Values of band gaps for crystals of space group C2/m

We calculated the band gaps of 9 crystals of space group C2/m with PBE+D3(BJ), using GPAW 26.7.0, and collected the results in this table. Before these calculations, all structures had been relaxed with PBEsol. The mean atomic mass is taken from the formula rather than from the calculations.

| crystal | mean atomic mass (u) | band gap (eV) |
|---|---|---|
| BiP6 | 56.40 | 0.000 |
| Si3SnO8 | 27.58 | 3.135 |
| Na6ZnSn2 | 48.97 | 0.000 |
| Na2ZnSnO4 | 36.76 | 1.735 |
| SrCa3O4 | 33.98 | 3.567 |
| Al2O3 | 20.39 | 4.679 |
| PbP6 | 56.15 | 0.000 |
| Ga2O3 | 37.49 | 2.187 |
| Ga2AsP | 61.34 | 0.427 |

The 5 crystals that contain oxygen have a mean band gap of 3.061 eV, the others one of 0.107 eV. On the whole, a larger band gap goes along with a lower mean atomic mass in this table. Compare Ga2AsP with Na6ZnSn2. Although the band gap of Ga2AsP is larger (0.427 eV against 0.000 eV), its mean atomic mass is higher, at 61.34 u against 48.97 u.